### A look at the volume per atom, minimum optical phonon frequency and formation energy of crystals of three elements

What follows is a table of volume per atom, minimum optical phonon frequency and formation energy for 11 crystals of three elements, all of it calculated with MACE-MPA-0 in MACE.

```
crystal           volume per atom (Å³)  min. optical phonon at Γ (cm⁻¹)  formation energy (eV/atom)
CsNaI2 (P-3m1)                   46.23                            42.25                     -1.4977
Sc2Ge2Te5 (Cm)                   29.77                            22.08                     -0.6854
Y2MgSe4 (spinel)                 28.79                            49.48                     -1.7150
Y2MnSe4 (spinel)                 28.30                            45.21                     -1.4892
TiAl2Rh (P4/mmm)                 14.85                            85.23                     -0.6484
CoPdGe2 (P2_1)                   14.19                            70.54                     -0.2258
Fe2Co3Ag3 (Pmmm)                 13.88                            91.36                      0.3771
NbRuO4 (I-4m2)                   12.56                           -67.14                     -1.8570
Mg5Hg2O7 (R-3m)                  11.07                           -57.07                     -2.0369
Zr2GeO6 (Immm)                   10.76                          -203.02                     -2.6946
NbRu3O8 (R-3)                    10.35                          -157.58                     -1.4300
```

The highest minimum optical phonon frequency in the table belongs to Fe2Co3Ag3, at 91.36 cm⁻¹, and the lowest to Zr2GeO6, at -203.02 cm⁻¹. Crystals with a higher formation energy mostly turn out to have a higher minimum optical phonon frequency as well. The tendency does not hold for Sc2Ge2Te5 compared with Y2MgSe4. Although the formation energy of Sc2Ge2Te5 is higher (-0.6854 eV/atom against -1.7150 eV/atom), its minimum optical phonon frequency, 22.08 cm⁻¹, is lower than the 49.48 cm⁻¹ of Y2MgSe4. A further case is NbRu3O8 compared with CsNaI2. Here NbRu3O8 has the higher formation energy (-1.4300 eV/atom, against -1.4977 eV/atom for CsNaI2), and still its minimum optical phonon frequency of -157.58 cm⁻¹ is lower than the 42.25 cm⁻¹ I obtained for CsNaI2. The negative numbers among these phonon frequencies stand for imaginary ones. Their presence means this form of the structure is not stable.